# Results for gallium-doped crystals that contain silicon: substitution energy and distance to the site's neighbours

We report the substitution energy and distance to the site's neighbours of 9 gallium-doped crystals that contain silicon. All values were computed with r2SCAN in the unnamed code.

```
crystal    crystal structure                      defect  substitution energy (eV)  mean distance to neighbours (Å)
Si3SnO8                 Immm  Ga-doped, cell of 48 atoms                      4.00                             1.95
Si2GeSnC2              I-4m2  Ga-doped, cell of 30 atoms                      0.45                             2.30
YSi2                I4_1/amd  Ga-doped, cell of 54 atoms                     −0.42                             2.39
AlCo2Si2               P-3m1  Ga-doped, cell of 45 atoms                      0.59                             2.58
WMo2Si6                 C222  Ga-doped, cell of 36 atoms                      0.10                             2.64
MoSi2                 P6_222  Ga-doped, cell of 27 atoms                      0.21                             2.64
W3MoSi8                 Cmmm  Ga-doped, cell of 36 atoms                      0.53                             2.64
Hf5Si3              P6_3/mcm  Ga-doped, cell of 32 atoms                      0.61                             2.90
Zr5Si3              P6_3/mcm  Ga-doped, cell of 32 atoms                      0.64                             2.95
```

Ga-doped Zr5Si3 has the largest distance to the site's neighbours in the table, at 2.95 Å. Ga-doped Si3SnO8 has the smallest, at 1.95 Å. In this set, the distance to the site's neighbours does not follow the substitution energy in any clear way.

The defects are neutral. Their energies refer to atoms exchanged with the pure elements.